Minimum direct gap and electron affinity: values for films with (11-20) faces

Listed here are 6 films with (11-20) faces with their minimum direct gap and electron affinity. The values were calculated with optB88-vdW, using SIESTA. The crystal structures had previously been relaxed with PBE.

<table>
<tr><th>crystal</th><th>crystal structure</th><th>film</th><th>minimum direct gap (eV)</th><th>electron affinity (eV)</th></tr>
<tr><td>LiGaSe2(11-20)</td><td>R3m</td><td>10.1 Å</td><td>1.00</td><td>4.654</td></tr>
<tr><td>Al5Sb2P3(11-20)</td><td>R3m</td><td>8.2 Å</td><td>1.26</td><td>4.182</td></tr>
<tr><td>Cd2TeSe(11-20)</td><td>R3m</td><td>6.8 Å</td><td>1.48</td><td>4.037</td></tr>
<tr><td>SrZn2As2(11-20)</td><td>P-3m1</td><td>4.3 Å</td><td>1.56</td><td>2.731</td></tr>
<tr><td>Si5Ge(11-20)</td><td>P3m1</td><td>5.9 Å, H-capped</td><td>1.60</td><td>3.444</td></tr>
<tr><td>Al2Ga3P5(11-20)</td><td>R3m</td><td>3.9 Å</td><td>2.20</td><td>3.738</td></tr>
</table>

At one end of the range stands Al2Ga3P5(11-20), with a minimum direct gap of 2.20 eV. At the other stands LiGaSe2(11-20), with 1.00 eV. A larger minimum direct gap generally goes with a smaller electron affinity in this table, with some exceptions. Compared with SrZn2As2(11-20), Al2Ga3P5(11-20) has the larger minimum direct gap (2.20 eV against 1.56 eV) and yet the larger electron affinity (3.738 eV against 2.731 eV).